### The isotopically pure lattice thermal conductivity at 300 K, bulk modulus and estimated Vickers hardness of crystals of space group P-43m

For 7 crystals of space group P-43m, we calculated the isotopically pure lattice thermal conductivity at 300 K, bulk modulus and estimated Vickers hardness with PET-MAD-S 1.6 in UPET 0.3.1, and the results are listed in the table.

| crystal | lattice thermal conductivity at 300 K, single isotopes (W/(m K)) | bulk modulus (GPa) | estimated Vickers hardness (GPa) |
|---|---|---|---|
| GaB3P4 | 116.8 | 140.6 | 17 |
| AlGa3P4 | 53.3 | 78.7 | 7 |
| Ga4AsP3 | 43.3 | 73.3 | 7 |
| Ga4SbP3 | 36.1 | 68.9 | 7 |
| Ga4As3P | 31.7 | 65.7 | 6 |
| Ga4SbAs3 | 26.3 | 59.2 | 6 |
| Al3InAs4 | 28.2 | 64.0 | 5 |

Sorted by bulk modulus, the crystals already stand in order of isotopically pure lattice thermal conductivity at 300 K as well, with no exceptions. If we sort the table by isotopically pure lattice thermal conductivity at 300 K, GaB3P4 comes out on top with 116.8 W/(m K) and Ga4SbAs3 at the bottom with 26.3 W/(m K).